Computed elastic constant C12, band gap, shear modulus and mean nearest-neighbour distance of crystals with the cubic perovskite structure that contain oxygen

The table holds calculated elastic constant C12, band gap, shear modulus and mean nearest-neighbour distance. It covers 14 crystals with the cubic perovskite structure that contain oxygen. The method is r2SCAN, and the program is VASP.

```
crystal  C12 (GPa)  band gap (eV)  shear modulus (GPa)  mean nearest-neighbour distance (Å)
PbGeO3      143.18           0.18                128.4                                 2.08
TiGeO3      127.90           2.38                 92.3                                 2.09
LaNbO3      122.24           0.00                 36.0                                 2.19
LuCuO3      121.81           0.00                 93.5                                 2.02
LaAlO3      143.80           4.02                140.4                                 2.05
MoPbO3      145.71           0.00                 53.3                                 2.16
BaGeO3      115.50           0.00                122.7                                 2.12
BaWO3       118.08           0.00                100.0                                 2.19
SnSiO3      187.25           1.62                131.5                                 1.99
BaCrO3      154.78           0.00                 82.2                                 2.12
BaRuO3      108.88           0.00                 94.5                                 2.18
SrSiO3      167.24           3.67                163.6                                 1.98
BaFeO3      114.03           0.00                 96.7                                 2.13
RbBiO3       27.55           0.00                 80.1                                 2.31
```

The elastic constant C12 ranges from 27.55 GPa for RbBiO3 to 187.25 GPa for SnSiO3. The elastic constants C12 mostly run against the mean nearest-neighbour distances. A crystal with a larger mean nearest-neighbour distance usually has a lower elastic constant C12. MoPbO3 and LuCuO3 are one exception to this. The mean nearest-neighbour distance of MoPbO3 is larger (2.16 Å against 2.02 Å). Its elastic constant C12 is higher (145.71 GPa against 121.81 GPa).